The table below gives the maximum gap near the Fermi level and maximum atomic spin moment for 8 point defects in crystals that contain nitrogen. All numbers come from PBEsol calculations run in CP2K. The structures used here come from an earlier relaxation with r2SCAN.

```
crystal    crystal structure                                              defect  max. gap near the Fermi level (eV)  max. spin moment of an atom (μB)
Ge3N4                   P31c                          Nb-doped, cell of 28 atoms                               2.160                               0.8
SiGeN2O                   Cm                          Sb-doped, cell of 35 atoms                               1.496                               0.5
AlGaB2N4                Amm2  N vacancy (next to 2 Al and 2 B), cell of 31 atoms                               1.673                               0.4
YScInN3                   Cm                           C-doped, cell of 24 atoms                               0.564                               0.4
LiGe2N3               Cmc2_1                          Sb-doped, cell of 36 atoms                               1.917                               0.3
GaAlN2                  P3m1                          Pb-doped, cell of 36 atoms                               1.598                               0.3
SiGe4SnN8                I-4                          Al-doped, cell of 28 atoms                               1.766                               0.1
Sn3N4                  Fd-3m                          Ga-doped, cell of 28 atoms                               0.642                               0.1
```

Of all crystals in the table, Nb-doped Ge3N4 has the largest maximum gap near the Fermi level, at 2.160 eV. C-doped YScInN3 has the smallest maximum gap near the Fermi level, at 0.564 eV. In this table, the maximum atomic spin moment and the maximum gap near the Fermi level are not clearly related. The 4 crystals that contain germanium have a mean maximum gap near the Fermi level of 1.835 eV. The other crystals have a mean maximum gap near the Fermi level of 1.119 eV.